## Maximum shift of a host atom and defect formation energy of point defects in crystals that contain gallium, calculated values

The following table gives the maximum shift of a host atom and defect formation energy for 10 point defects in crystals that contain gallium. These values come from PBEsol calculations carried out in Quantum ESPRESSO.

| crystal | crystal structure | defect | max. shift of a host atom (Å) | defect formation energy (eV) |
|---|---|---|---|---|
| InGaZnO4 | R3m | S interstitial, cell of 29 atoms | 1.298 | 3.90 |
| AlGaAsP | R3m | P interstitial, cell of 29 atoms | 1.000 | 2.79 |
| Ga4GeO8 | C2/m | O vacancy (next to 1 Ga and 2 Ge), cell of 25 atoms | 0.323 | 4.28 |
| Ga2O3 | R-3c | O vacancy, cell of 39 atoms | 0.296 | 1.58 |
| GaP | rock salt | Li interstitial, cell of 33 atoms | 0.243 | -0.29 |
| GaIn3P4 | P-43m | In-on-P antisite, cell of 32 atoms | 0.213 | 2.71 |
| ScGaIn2O6 | R3 | In-on-Ga antisite, cell of 40 atoms | 0.156 | 0.74 |
| GaB5As6 | Pmm2 | B vacancy (site 3 of 3), cell of 23 atoms | 0.064 | 1.96 |
| AlGa4InN6 | P3m1 | Al-on-Ga antisite (site 1 of 4), cell of 36 atoms | 0.051 | -1.72 |
| GaCuO2 | P6_3/mmc | Cu vacancy, cell of 31 atoms | 0.048 | 1.12 |

The defect formation energy is highest for the O vacancy in Ga4GeO8 (4.28 eV) and lowest for the Al-on-Ga antisite in AlGa4InN6 (-1.72 eV). The maximum shift of a host atom mostly increases together with the defect formation energy. The B vacancy in GaB5As6 departs from this trend. Its defect formation energy is higher than that of the Li interstitial in GaP (1.96 eV against -0.29 eV), yet its maximum shift of a host atom is smaller (0.064 Å against 0.243 Å). A second exception is found for the In-on-P antisite in GaIn3P4 and the O vacancy in Ga2O3. The In-on-P antisite in GaIn3P4 has the higher defect formation energy of the two (2.71 eV against 1.58 eV), yet its maximum shift of a host atom is smaller than that of the O vacancy in Ga2O3 (0.213 Å against 0.296 Å). Energies are given for neutral defects, with the pure elements as the source and sink of exchanged atoms.